Calculated mean nearest-neighbour distance, work function, density of states near the Fermi level and surface energy for films with (111) faces

The table lists the mean nearest-neighbour distance, work function, density of states near the Fermi level and surface energy of 11 films with (111) faces, calculated with PBEsol in Quantum ESPRESSO.

| crystal | crystal structure | film | mean nearest-neighbour distance (Å) | work function (eV) | DOS within 0.2 eV of the Fermi level (states/eV per atom) | surface energy (J/m²) |
|---|---|---|---|---|---|---|
| NiW3(111) | Cu3Au type | 4.5 Å | 2.59 | 4.795 | 1.133 | 3.08 |
| NiMo3(111) | Cu3Au type | 8.8 Å | 2.64 | 4.895 | 1.243 | 2.92 |
| Nb(111) | bcc | 6.7 Å | 2.66 | 3.709 | 1.031 | 2.66 |
| Ir(111) | fcc | 8.8 Å | 2.67 | 5.589 | 0.992 | 2.60 |
| Pt(111) | fcc | 6.8 Å | 2.77 | 5.936 | 2.135 | 1.91 |
| Zr(111) | fcc | 7.7 Å | 3.07 | 4.438 | 1.695 | 1.70 |
| Au(111) | bcc | 3.7 Å | 2.68 | 5.209 | 0.406 | 1.35 |
| Al(111) | fcc | 20.9 Å | 2.84 | 4.110 | 0.368 | 0.94 |
| Al3Cu(111) | Cu3Au type | 11.2 Å | 2.66 | 4.012 | 0.379 | 0.93 |
| La(111) | fcc | 11.8 Å | 3.52 | 3.315 | 1.725 | 0.82 |
| Rb2SbBr6(111) | Fm-3m | 18.4 Å | 2.90 | 5.419 | 0.323 | 0.06 |

In this table, the work function and the surface energy show no clear relation. Of the crystals listed, Pt(111) has the largest work function, at 5.936 eV, and La(111) the smallest, at 3.315 eV.